## Volume per atom and Fermi velocity of crystals of the Cu3Au type

For 9 crystals of the Cu3Au type, the table gives the volume per atom and Fermi velocity, as calculated with LDA in GPAW. Mean atomic mass: taken from the formula, not from the calculations.

```
crystal,mean atomic mass (u),volume per atom (Å³),mean Fermi velocity (×10⁵ m/s)
CdAu3,175.8,17.1,11.771
CaTl3,163.3,25.5,9.240
Cd3Ni,99.0,16.3,8.787
ScPt3,157.5,15.1,4.083
MnPt3,160.0,14.1,3.768
AlPd3,86.6,13.9,3.612
MnPd3,93.5,13.8,2.961
MnNi3,57.8,10.3,2.162
TiNi3,56.0,10.9,2.007
```

CdAu3 has the highest Fermi velocity in the table, 11.771 ×10⁵ m/s, and TiNi3 the lowest, 2.007 ×10⁵ m/s. Volume per atom and Fermi velocity mostly rise together: a larger volume per atom usually means a higher Fermi velocity.

This does not hold for CaTl3 and CdAu3. The volume per atom of CaTl3, 25.5 Å³, exceeds the 17.1 Å³ of CdAu3, but the Fermi velocity of CaTl3 is lower: 9.240 ×10⁵ m/s against 11.771 ×10⁵ m/s. Down the group, the Fermi velocity rises throughout: MnNi3 2.162 ×10⁵ m/s, MnPd3 2.961 ×10⁵ m/s, MnPt3 3.768 ×10⁵ m/s. Of the crystals, 3 contain manganese. Their mean Fermi velocity is 2.964 ×10⁵ m/s, against 6.583 ×10⁵ m/s for the others.

With LDA, volumes tend to come out slightly small, which makes the densities slightly too high.